# Films that contain germanium: electron affinity, minimum direct gap and ionisation energy

This table collects the calculated electron affinity, minimum direct gap and ionisation energy of 8 films that contain germanium. All values come from HSE06 calculations carried out in VASP 6.6.1. All crystal structures were relaxed beforehand with PBE.

| crystal | crystal structure | film | electron affinity (eV) | minimum direct gap (eV) | ionisation energy (eV) |
|---|---|---|---|---|---|
| SiGeO4(110) | C222_1 | 15.2 Å | 3.8 | 5.9 | 9.59 |
| GeO2(100) | rutile | 8.9 Å | 6.1 | 3.7 | 9.80 |
| Mg2GeSe3(11-20) | P-3m1 | 3.9 Å | 3.3 | 3.0 | 6.30 |
| GeSnN2(010) | Ima2 | 7.8 Å | 3.1 | 2.6 | 5.07 |
| Si3Ge2Sn(100) | Imm2 | 8.1 Å, H-capped | 3.3 | 1.6 | 4.89 |
| Ge2SnTe3(010) | Cm | 6.5 Å | 4.2 | 1.1 | 5.09 |
| GeTe(11-20) | R3m | 10.5 Å | 4.1 | 1.0 | 5.15 |
| GeSn(010) | Imm2 | 7.2 Å, H-capped | 4.2 | 0.7 | 4.90 |

On the whole, a higher ionisation energy goes with a larger minimum direct gap. Compare GeTe(11-20) with GeSnN2(010): the ionisation energy is 5.15 eV for GeTe(11-20) and 5.07 eV for GeSnN2(010), so higher for GeTe(11-20), whereas the minimum direct gap of GeTe(11-20), 1.0 eV, is smaller than that of GeSnN2(010), 2.6 eV.